## The density, lattice thermal conductivity at 300 K and mean nearest-neighbour distance of crystals that contain oxygen, as calculated

Below are the density, lattice thermal conductivity at 300 K and mean nearest-neighbour distance of 8 crystals that contain oxygen, all calculated with PET-OMAD-S+D3(BJ) in UPET 0.3.1.

```
crystal,structure,density (g/cm³),lattice thermal conductivity at 300 K (W/(m K)),mean nearest-neighbour distance (Å)
GeO2,rutile,6.23,45.08,1.8786
BPO4,I-4,2.81,49.05,1.4761
SrO,rock salt,5.27,14.17,2.5368
ZrO2,P4_2/nmc,6.28,7.03,2.0689
HfO2,P2_1/c,10.51,14.15,2.0559
Al2O3,R-3c,4.01,39.02,1.8528
HfO2,Pca2_1,10.83,11.89,2.0471
ZnO,rock salt,7.10,9.71,2.1189
```

On the whole, the lattice thermal conductivity at 300 K falls as the density rises in this table. HfO2 (P2_1/c) and ZrO2 go the other way. The density is 10.51 g/cm³ for HfO2 (P2_1/c) and 6.28 g/cm³ for ZrO2, so higher for HfO2 (P2_1/c), but the lattice thermal conductivity at 300 K of HfO2 (P2_1/c) is higher, 14.15 W/(m K) against 7.03 W/(m K). GeO2 and ZrO2 have nearly the same density (6.23 g/cm³ and 6.28 g/cm³), but clearly different values of the lattice thermal conductivity at 300 K: 45.08 W/(m K) against 7.03 W/(m K).